Crystals of space group R3m: calculated density and volume per atom

Calculations with PET-OMat-S in UPET provided the density and volume per atom of the 11 crystals of space group R3m listed here. Unlike the other columns, the mean atomic mass requires no calculation beyond the formula.

\begin{tabular}{lrrr}
\hline
crystal & density (g/cm³) & volume per atom (Å³) & mean atomic mass (u) \\
\hline
GaAlN2 & 4.6 & 11.2 & 31 \\
Ti3C2 & 4.6 & 12.2 & 34 \\
CrMo2Si2N5 & 6.8 & 9.0 & 37 \\
AlGa2BP4 & 3.4 & 18.5 & 38 \\
NiAgPCl & 5.6 & 17.4 & 58 \\
TiTa3NbC5 & 11.1 & 11.1 & 74 \\
In5SbP4 & 4.8 & 28.3 & 82 \\
CrCdTeSe & 5.2 & 29.7 & 93 \\
ZnBiAsSe & 5.8 & 30.7 & 107 \\
Zn2AuIrGe2 & 10.0 & 18.5 & 111 \\
AuSnTeSe & 8.4 & 25.7 & 131 \\
\hline
\end{tabular}

As a tendency, the volume per atom is larger for the crystals with a higher mean atomic mass. The tendency fails for Zn2AuIrGe2 and In5SbP4. Although Zn2AuIrGe2 has the higher mean atomic mass, 111 u against 82 u, its volume per atom of 18.5 Å³ is smaller than the 28.3 Å³ of In5SbP4.

Another case is CrMo2Si2N5, whose mean atomic mass (37 u) is higher than that of GaAlN2 (31 u), while its volume per atom (9.0 Å³) is smaller than that of GaAlN2 (11.2 Å³). A mean volume per atom of 28.7 Å³ is found for the 3 crystals that contain selenium, against 15.8 Å³ for the remaining ones. Of the crystals listed, ZnBiAsSe has the largest volume per atom (30.7 Å³) and CrMo2Si2N5 the smallest (9.0 Å³).